For this entry we calculated the elastic constant C33, mean nearest-neighbour distance and bulk modulus of 13 crystals of three elements, using rigid-ion Morse as implemented in LAMMPS. The mean atomic mass is not a calculated result. It follows directly from the formula.

```
crystal,mean atomic mass (u),C33 (GPa),mean nearest-neighbour distance (Å),bulk modulus (GPa)
Ca3MgO4 (P4/mmm),26.07,276.67,2.267,125.8
Ba3Zr2O7 (I4/mmm),58.87,232.15,2.266,131.0
BaSnO3 (R-3),60.81,146.57,2.158,100.3
Mg5Zn2O7 (R-3m),26.02,321.22,2.107,174.2
CaZn2O3 (I4/mmm),36.47,278.21,2.081,139.8
ZrZnO3 (R-3),40.92,214.66,2.066,148.2
ZnSnO3 (R32),46.42,285.69,2.021,159.9
ZnSnO3 (R-3),46.42,232.06,2.013,148.8
MgCoO2 (P3m1),28.81,124.15,1.983,117.4
MgZnO2 (I-42d),30.42,152.34,1.952,135.6
MgTiO3 (R-3),24.03,267.64,1.929,164.7
Mg3Al2O6 (R3m),20.26,292.80,1.918,172.1
SiGeO4 (P-42_1m),27.45,597.23,1.838,289.6
```

No crystal in the table has an elastic constant C33 above that of SiGeO4 (597.23 GPa) or below that of MgCoO2 (124.15 GPa). The elastic constant C33 and the bulk modulus mostly rise together here, with a few crystals out of step. Take Ca3MgO4 (elastic constant C33 276.67 GPa, bulk modulus 125.8 GPa) and ZrZnO3 (elastic constant C33 214.66 GPa, bulk modulus 148.2 GPa). The first has the higher elastic constant C33, but its bulk modulus is lower, which goes against the trend. CaZn2O3 and ZnSnO3 (R-3) are another exception: CaZn2O3 has the higher elastic constant C33 (278.21 GPa against 232.06 GPa), yet its bulk modulus is lower (139.8 GPa against 148.8 GPa).